For 7 crystals that contain zirconium, we collect here the maximum lasting d-shell moment and quasiparticle mass enhancement as obtained from PBEsol+DMFT calculations carried out in w2dynamics 1.1.5 on the bands of Quantum ESPRESSO 7.5. The geometries were taken from an earlier relaxation with r2SCAN. The calculations assume a paramagnet at 600 K.

```
crystal,max. lasting moment of a d shell (μB),mass enhancement
ZrTaMoSi6 (P2),0.02,1.0
ZrNi2Si2 (I4/mmm),0.06,1.1
ZrTiW2N2 (Amm2),0.10,1.0
ZrTiGe (P-62m),0.15,1.1
ZrTaNbRu3 (P4mm),0.15,1.1
ZrTaVN3 (P-6),0.21,1.2
ZrFe6Ge4 (R-3m),1.61,3.8
```

In most cases, a crystal with a larger quasiparticle mass enhancement than another also has a larger maximum lasting d-shell moment. An example of an exception is provided by ZrNi2Si2 and ZrTiW2N2. The quasiparticle mass enhancement is larger for ZrNi2Si2 (1.1) than for ZrTiW2N2 (1.0), but the maximum lasting d-shell moment is smaller for ZrNi2Si2, at 0.06 μB against 0.10 μB. The maximum lasting d-shell moment ranges from 0.02 μB for ZrTaMoSi6 to 1.61 μB for ZrFe6Ge4.